The following table gives calculated values for the change in volume per atom, substitution energy and distance to the site's neighbours of 8 point defects in crystals that contain carbon. All values come from r2SCAN+SOC calculations performed in the unnamed code.

| crystal | crystal structure | defect | change in volume (%) | substitution energy (eV) | mean distance to neighbours (Å) |
|---|---|---|---|---|---|
| YC2 | I4/mmm | P-doped, cell of 24 atoms | 3.094 | 0.697 | 1.70 |
| WSi4C5 | R3m | V-doped, cell of 40 atoms | −0.498 | −1.224 | 1.97 |
| SiC | R3m | Sn-doped, cell of 40 atoms | 2.443 | 3.251 | 2.07 |
| Zr2TaSiC4 | P3m1 | Ga-doped, cell of 32 atoms | 1.044 | −0.010 | 2.17 |
| Ti3WC4 | R-3m | Hf-doped, cell of 32 atoms | 1.463 | 0.203 | 2.23 |
| Sc4C3 | I-43d | Y-doped, cell of 56 atoms | 1.056 | 0.770 | 2.38 |
| Si7C | Pmm2 | In-doped, cell of 32 atoms | 5.293 | 0.234 | 2.54 |
| GaMo2C | P6_3/mmc | Si-doped, cell of 32 atoms | −0.439 | 0.037 | 2.86 |

A larger change in volume per atom is usually accompanied by a higher substitution energy in this table. Not every pair follows the trend. In-doped Si7C, whose change in volume per atom is larger than that of Sn-doped SiC (5.293 % versus 2.443 %), has a substitution energy of 0.234 eV, which is lower than the 3.251 eV found for Sn-doped SiC. The change in volume per atom is largest for In-doped Si7C, with 5.293 %, and smallest for V-doped WSi4C5, with −0.498 %.